## Table: volume per atom, formation energy, density and density of states near the Fermi level for crystals of space group Pm-3m

For 9 crystals of space group Pm-3m we calculated the volume per atom, formation energy, density and density of states near the Fermi level with WC in GPAW, and the results are in the table below.

| crystal | volume per atom (Å³) | formation energy (eV/atom) | density (g/cm³) | DOS within 0.2 eV of the Fermi level (states/eV per atom) |
|---|---|---|---|---|
| GaCd3N | 18.783 | 0.495 | 7.44 | 0.6 |
| Sc3InN | 17.207 | −1.243 | 5.09 | 0.5 |
| GaFe3N | 10.158 | −0.226 | 8.21 | 1.1 |
| Cr3GaN | 10.882 | −0.333 | 7.32 | 1.0 |
| ZnFe3C | 10.467 | −0.022 | 7.77 | 0.7 |
| LaB6 | 10.078 | −0.563 | 4.80 | 0.1 |
| Lu3InN | 19.764 | −1.069 | 10.98 | 0.4 |
| ZnCo3C | 10.138 | −0.053 | 8.33 | 0.8 |
| GaCo3N | 10.246 | −0.213 | 8.44 | 0.7 |

In terms of density, LaB6 sits at the low end with 4.80 g/cm³ and Lu3InN at the high end with 10.98 g/cm³. Sorting by density of states near the Fermi level does not bring the density into any recognisable order.